We start from a table of 13 crystals that contain caesium. The columns give the band gap and mean nearest-neighbour distance, which were obtained from PBEsol calculations run in the unnamed code.

```
crystal,band gap (eV),mean nearest-neighbour distance (Å)
Cs2LiLaCl6 (Fm-3m),4.69,2.81
Cs2AlAgCl6 (Fm-3m),2.05,2.63
Cs2Pb2Br3Cl3 (P4mm),1.50,3.08
CsTlO (C2/m),1.38,2.53
CsTe2O6 (R-3m),0.44,2.09
Cs4Cr2S5 (Cm),0.42,2.63
Cs2InAgBr3Cl3 (Fmm2),0.31,2.83
CsRbCuBr4 (I-4m2),0.21,2.72
Cs2InAgBr6 (Fm-3m),0.00,2.93
Cs2AuSbI6 (P4/mmm),0.00,3.14
Cs2WBr3Cl3 (R-3m),0.00,2.70
CsNO (Amm2),0.00,1.87
Cs2CuPBr6 (P4/mmm),0.00,2.78
```

Of all the crystals listed, Cs2AuSbI6 has the largest mean nearest-neighbour distance, 3.14 Å, while CsNO has the smallest, 1.87 Å. The band gap and the mean nearest-neighbour distance do not seem to follow each other here in any clear way.